# Values of maximum atomic spin moment and gap between filled and empty levels in point defects in crystals that contain rubidium

The table lists the maximum atomic spin moment and gap between filled and empty levels of 11 point defects in crystals that contain rubidium. All values come from calculations with PBEsol in VASP 6.6.1.

```
crystal    crystal structure                                                                   defect  max. spin moment of an atom (μB)  gap between filled and empty levels (eV)
Rb2KFeF6               Fm-3m                                               Sr-doped, cell of 40 atoms                              4.07                                     0.000
RbNiCl3             P6_3/mmc                                             Ni vacancy, cell of 29 atoms                              1.30                                     0.018
RbTaO3                  C2/m                                                                  4.17% N                              0.47                                     0.664
RbPb2I5               I4/mcm                                                                    5% Se                              0.42                                     0.216
RbSbF6                   R-3                                              F vacancy, cell of 23 atoms                              0.27                                     0.680
CsRbSiAs2               Ima2                                               Sn-doped, cell of 30 atoms                              0.24                                     0.150
RbAuO                 I4/mmm                                                                  8.33% F                              0.18                                     0.351
RbYO2                   R-3m                                               Ca-doped, cell of 28 atoms                              0.08                                     0.000
Rb2S                    Pnma                               Rb vacancy (3-fold site), cell of 23 atoms                              0.08                                     0.000
RbMo3Te3              P6_3/m                                               Ba-doped, cell of 28 atoms                              0.07                                     0.000
RbH                   I4/mmm  H interstitial, −2% biaxial strain in the (001) plane, cell of 33 atoms                              0.05                                     0.268
```

No clear pattern connects the maximum atomic spin moments in this table with the gaps between filled and empty levels.